**Crystals of space group R3m: calculated density, maximum zone-centre phonon frequency without LO shift and volume per atom**

For 13 crystals of space group R3m, the table reports density, maximum zone-centre phonon frequency without LO shift and volume per atom. All entries come from r2SCAN calculations run in the unnamed plane-wave code.

```
crystal    density (g/cm³)  max. phonon at Γ, no LO shift (cm⁻¹)  volume per atom (Å³)
Cd2AsCl               4.70                                 210.7                  29.6
HfPbO3               10.01                                 572.5                  14.4
InGaZnO4              6.40                                 648.1                  11.6
CrAgS2                5.08                                 384.6                  18.3
Sc3AlInN5             5.23                                 700.9                  11.0
Si2GeSn               4.25                                 439.2                  24.1
ZnCdSe2               5.43                                 227.3                  25.7
InBSbN                6.26                                 883.0                  17.3
GaIn6As7              5.50                                 252.7                  27.7
CsKNb2O6              5.33                                 857.4                  14.1
Ga7Sb3As4             5.40                                 263.0                  25.3
ZnHgTeSe              6.78                                 204.6                  28.9
ZnCdSeS               5.00                                 276.8                  24.0
```

Across the table, maximum zone-centre phonon frequency without LO shift mostly falls as volume per atom increases, so a larger volume per atom tends to mean a lower maximum zone-centre phonon frequency without LO shift. InBSbN and InGaZnO4 run against this tendency: InBSbN has the larger volume per atom of the two (17.3 Å³ against 11.6 Å³), yet its maximum zone-centre phonon frequency without LO shift is higher (883.0 cm⁻¹ against 648.1 cm⁻¹).